The table below gives the mean nearest-neighbour distance and shear modulus of 14 crystals that contain scandium, calculated with PBE in VASP 6.6.1.

| crystal | structure | mean nearest-neighbour distance (Å) | shear modulus (GPa) |
|---|---|---|---|
| Sc2AlGaN4 | P2/m | 2.145 | 119.51 |
| Sr2ScNbO6 | P4/mmm | 2.148 | 84.72 |
| Sc2GaInN4 | Cmmm | 2.210 | 116.66 |
| Sc3TiN4 | Pm-3m | 2.222 | 170.53 |
| YSc4N5 | C2/m | 2.240 | 142.54 |
| Y2Sc3AlN6 | Pmmm | 2.265 | 70.53 |
| YSc2In2N5 | I4mm | 2.281 | 106.42 |
| YSc2In2N5 | C2/m | 2.288 | 99.77 |
| YSc2InN4 | P4/mmm | 2.294 | 116.05 |
| Sc3CuTeSeS3 | P-6 | 2.397 | 4.06 |
| ScZn2Au | Heusler | 2.785 | 36.23 |
| Sc2PI3 | P4/mmm | 2.834 | 26.98 |
| ScAl2 | cubic Laves | 2.837 | 69.10 |
| ScSn3As4 | Pm-3m | 2.872 | 39.06 |

- In most cases, going to a crystal with a higher shear modulus brings a smaller mean nearest-neighbour distance.
- YSc4N5 and Sr2ScNbO6 run against this: YSc4N5 has the higher shear modulus (142.54 GPa against 84.72 GPa), yet its mean nearest-neighbour distance is larger (2.240 Å against 2.148 Å).
- The largest mean nearest-neighbour distance in the table belongs to ScSn3As4, at 2.872 Å, and the smallest to Sc2AlGaN4, at 2.145 Å.